We compute the surface energy and mean nearest-neighbour distance of 14 films with (110) faces with SevenNet-l3i5, using SevenNet 0.13.0, and collect the results in the table below.

```
crystal        crystal structure    film  surface energy (J/m²)  mean nearest-neighbour distance (Å)
PbBi(110)                 P4/mmm   7.3 Å                    0.3                                3.399
LiSn(110)                   P2/m   5.4 Å                    0.3                                2.935
ZnSe(110)            zinc blende  12.0 Å                    0.4                                2.447
AlSb(110)            zinc blende   8.7 Å                    0.5                                2.662
MgNi(110)              CsCl type  10.6 Å                    1.0                                2.588
CdO(110)               rock salt  20.3 Å                    1.1                                2.346
WP(110)                   I4_1md   4.5 Å                    1.3                                2.444
MnNi(110)                 P4/mmm  10.4 Å                    1.4                                2.474
TiAlNiRu(110)               P4mm   4.3 Å                    1.6                                2.419
Al2InN3(110)              Cmc2_1   4.9 Å                    1.7                                1.888
Ta3Mo3N4(110)               P4mm   8.5 Å                    1.8                                2.087
MgO(110)               rock salt   6.0 Å                    2.0                                2.020
NiO(110)               rock salt   7.4 Å                    2.0                                2.038
ZrN(110)               rock salt  14.5 Å                    2.2                                2.262
```

The mean nearest-neighbour distance and the surface energy run in opposite directions: where the mean nearest-neighbour distance is larger, the surface energy is usually lower. Compared with Al2InN3(110), ZrN(110) has a larger mean nearest-neighbour distance (2.262 Å against 1.888 Å), yet a higher surface energy (2.2 J/m² against 1.7 J/m²), contrary to the trend. Another exception involves ZnSe(110) and MgNi(110). Here MgNi(110) shows the larger mean nearest-neighbour distance, 2.588 Å against 2.447 Å, and nevertheless a higher surface energy, 1.0 J/m² against 0.4 J/m² for ZnSe(110). The table spans mean nearest-neighbour distance values between 1.888 Å, for Al2InN3(110), and 3.399 Å, for PbBi(110). The surface energy separates ZnSe(110) (0.4 J/m²) from WP(110) (1.3 J/m²), even though their mean nearest-neighbour distance nearly matches (2.447 Å and 2.444 Å).